We calculated the band gap, volume per atom and density for 6 crystals that contain hafnium with r2SCAN+D3(BJ) in the unnamed plane-wave code, and the results are listed below. One column is different from the rest: the mean atomic mass follows from the formula and is not a calculated result.

```
crystal      structure  mean atomic mass (u)  band gap (eV)  volume per atom (Å³)  density (g/cm³)
HfWS4            P-3m1                 81.76           0.00                19.894             6.82
CaHfBr6           Pmma                 87.25           1.46                27.188             5.33
Hf2SeS3             Cm                 88.69           1.17                23.138             6.36
HfW2O8           P-3m1                 61.29           4.26                15.946             6.38
Hf2TiWSe3S5         Pm                 82.16           0.00                21.402             6.37
HfSe3           P2_1/m                103.85           0.53                23.564             7.32
```

Of all the crystals in the table, CaHfBr6 has the largest volume per atom, 27.188 Å³, and HfW2O8 has the smallest, 15.946 Å³. There is a tendency here: a larger volume per atom usually goes along with a higher mean atomic mass.

Here is one case that does not fit: the volume per atom is 27.188 Å³ for CaHfBr6 and 23.138 Å³ for Hf2SeS3, while the mean atomic mass is 87.25 u for CaHfBr6 and 88.69 u for Hf2SeS3, so CaHfBr6 has the lower mean atomic mass of the two. On average, the volume per atom is 19.081 Å³ for the 3 crystals that contain tungsten and 24.630 Å³ for the remaining ones.